Calculated band gap and birefringence for crystals that contain oxygen

What this table holds is the band gap and birefringence of 8 crystals that contain oxygen. None of it is measured: every value comes from PBEsol calculations run in VASP 6.6.1.

```
crystal	structure	band gap (eV)	birefringence, extraordinary less ordinary index
SiO2	P6_322	5.51	0.01
CaZn3O4	Pm-3m	0.66	0.00
Mg2SO	P4/mmm	3.12	-0.02
Ac2BrClO2	P4mm	4.11	-0.03
ZrHfTiPb3O9	P3m1	2.75	-0.08
TiZnO3	R3c	2.84	-0.14
CuCNO	R3m	1.35	0.58
CaZrMoO6	P312	2.71	-0.42
```

If you try to line up the birefringences against the band gaps, no clear pattern comes out for these crystals. If you run down the column, SiO2 has the largest band gap at 5.51 eV, and CaZn3O4 has the smallest at 0.66 eV.